Each row below is one of 13 crystals of space group Cm that contain oxygen, with its band gap and mean nearest-neighbour distance as calculated by SIESTA using PBE.

| crystal | band gap (eV) | mean nearest-neighbour distance (Å) |
|---|---|---|
| LaLu5Al2O12 | 3.855 | 2.0004 |
| ZrHf2SiO8 | 3.514 | 1.9030 |
| MgZnSi2O6 | 3.446 | 1.7217 |
| Ba2Zr3HfSn2O12 | 3.048 | 2.1782 |
| HfIn2GeO7 | 2.179 | 1.9200 |
| In2SiGeO7 | 2.033 | 1.7925 |
| Ta3NbN4O4 | 1.956 | 1.9555 |
| MgZnGe2O6 | 1.694 | 1.8372 |
| MgZnSn2O6 | 1.320 | 2.0295 |
| MgGeO3 | 0.000 | 1.8683 |
| NaLiVO2 | 0.000 | 2.0911 |
| HfTiNbVO8 | 0.000 | 1.9821 |
| NaLiNbO2 | 0.000 | 2.1324 |

We see no clear connection between mean nearest-neighbour distance and band gap across these crystals.